### Calculated surface energy and mean nearest-neighbour distance of films with (010) faces

For 6 films with (010) faces, the surface energy and mean nearest-neighbour distance were calculated with PET-MAD-S 1.6, using UPET 0.3.1, and are collected in the table below.

| crystal | crystal structure | film | surface energy (J/m²) | mean nearest-neighbour distance (Å) |
|---|---|---|---|---|
| CuF2(010) | P2_1/c | 4.6 Å | 0.87 | 1.8482 |
| Hf2TiC3(010) | Cmmm | 6.8 Å | 2.02 | 2.2303 |
| Sc2AlInN4(010) | C2/m | 4.8 Å | 2.69 | 2.0247 |
| SiGeP2(010) | Cm | 6.9 Å | 0.45 | 2.2417 |
| CaF2(010) | Pnma | 3.6 Å | 0.46 | 2.2326 |
| Al2GaSb2As(010) | Imm2 | 6.4 Å | 0.70 | 2.5288 |

Crystals with a higher surface energy tend to have a smaller mean nearest-neighbour distance, though not without exception. An exception can be seen in Hf2TiC3(010) and CuF2(010). With a surface energy of 2.02 J/m² against 0.87 J/m², Hf2TiC3(010) has the higher surface energy, and still its mean nearest-neighbour distance is larger: 2.2303 Å against 1.8482 Å for CuF2(010). No crystal in the table has a mean nearest-neighbour distance above that of Al2GaSb2As(010), which is 2.5288 Å, and none has one below that of CuF2(010), which is 1.8482 Å.